**Calculated formation energy, volume per atom and minimum direct gap of crystals of space group R-3**

For 11 crystals of space group R-3, the formation energy, volume per atom and minimum direct gap were calculated with PBE, using VASP. The results are given in the table below. Unlike the other columns, the mean atomic mass is not calculated but taken from the formula.

```
crystal     formation energy (eV/atom)  volume per atom (Å³)  mean atomic mass (u)  minimum direct gap (eV)
CaLi2Si2O6                     −2.4573                13.386                 18.74                    3.569
CaLi3MnP3                      −0.6412                18.197                 26.09                    0.539
ZrCdB2O6                       −2.4909                11.348                 32.12                    4.310
HfMoH2O6                       −1.8245                 9.169                 37.24                    1.961
AlInO3                         −2.2422                10.883                 37.96                    2.610
NbCu2SbO6                      −1.4480                11.334                 43.78                    0.489
La4Si3O12                      −3.0614                11.104                 43.78                    3.916
SnPbB2O6                       −1.9832                12.558                 44.35                    3.694
GaInS3                         −0.4918                20.768                 56.14                    0.448
Ba2BiSbO6                      −2.0353                16.148                 70.14                    2.591
TlSbO3                         −1.3003                20.247                 74.83                    2.482
```

On the whole, a higher formation energy goes together with a smaller minimum direct gap in this table. One exception concerns SnPbB2O6 and AlInO3. The formation energy is higher for SnPbB2O6 (−1.9832 eV/atom) than for AlInO3 (−2.2422 eV/atom), while the minimum direct gap of SnPbB2O6, at 3.694 eV, is larger than that of AlInO3, at 2.610 eV.